Young's modulus, density of states near the Fermi level, elastic constant C11 and Poisson's ratio for a set of crystals of three elements

For 12 crystals of three elements, Young's modulus, density of states near the Fermi level, elastic constant C11 and Poisson's ratio were computed at the PBE level using GPAW and are summarized in the table.

```
crystal  structure  Young's modulus (GPa)  DOS within 0.2 eV of the Fermi level (states/eV per atom)  C11 (GPa)  Poisson's ratio
HfTiC2      P4/mmm                 425.90                                                       0.15        470             0.20
ZrHfN2      P4/mmm                 394.87                                                       0.31        469             0.25
TaW2Mo      P4/mmm                 309.99                                                       0.39        419             0.30
V2RuW      Heusler                 300.91                                                       0.56        440             0.30
RuWMo2     Heusler                 241.20                                                       1.30        357             0.35
Ru2SiGe    Heusler                 233.59                                                       0.19        440             0.33
AlRu2Mo    Heusler                 229.53                                                       0.97        322             0.34
TiWSi2       P-6m2                 212.54                                                       0.44        222             0.29
LiGa2Pd    Heusler                  76.82                                                       0.26         97             0.35
Mg2ZnAg    Heusler                  61.55                                                       0.28         67             0.32
Mg2MnIn    Heusler                  37.42                                                       0.64         50             0.37
K2InTl       F-43m                  16.65                                                       0.24         22             0.31
```

In most cases the Young's modulus is higher where the elastic constant C11 is higher. Compared with TaW2Mo, Ru2SiGe has a higher elastic constant C11 (440 GPa against 419 GPa), while its Young's modulus is lower (233.59 GPa against 309.99 GPa). HfTiC2 has the highest Young's modulus in the table (425.90 GPa), and K2InTl has the lowest Young's modulus (16.65 GPa).